The table lists the electron affinity, band gap, ionisation energy and surface energy relative to the bulk and H2 of 6 films that contain tin, as calculated with PBEsol in the unnamed code.

```
crystal,crystal structure,film,electron affinity (eV),band gap (eV),ionisation energy (eV),surface energy against bulk and H2 (J/m²)
Ge3Sn(110),C2/m,"4.0 Å, H-capped",3.226,2.165,5.4,0.39
GeSn(10-10),P-3m1,"3.7 Å, H-capped",4.078,0.384,4.5,0.28
SiGeSn(11-20),P3m1,"8.3 Å, H-capped",3.545,0.980,4.5,0.25
SiSn(010),Cm,"6.3 Å, H-capped",3.481,1.189,4.7,0.25
Si2Sn(101),I4_1/amd,"8.0 Å, H-capped",3.741,0.696,4.4,0.22
Ge2SnC3(010),Imm2,"20.0 Å, H-capped",2.768,1.449,4.2,-0.27
```

Crystals with a higher surface energy relative to the bulk and H2 tend to have a higher ionisation energy as well. This does not hold for every pair. GeSn(10-10) has a higher surface energy relative to the bulk and H2 than SiSn(010) (0.28 J/m² against 0.25 J/m²), but a lower ionisation energy (4.5 eV against 4.7 eV).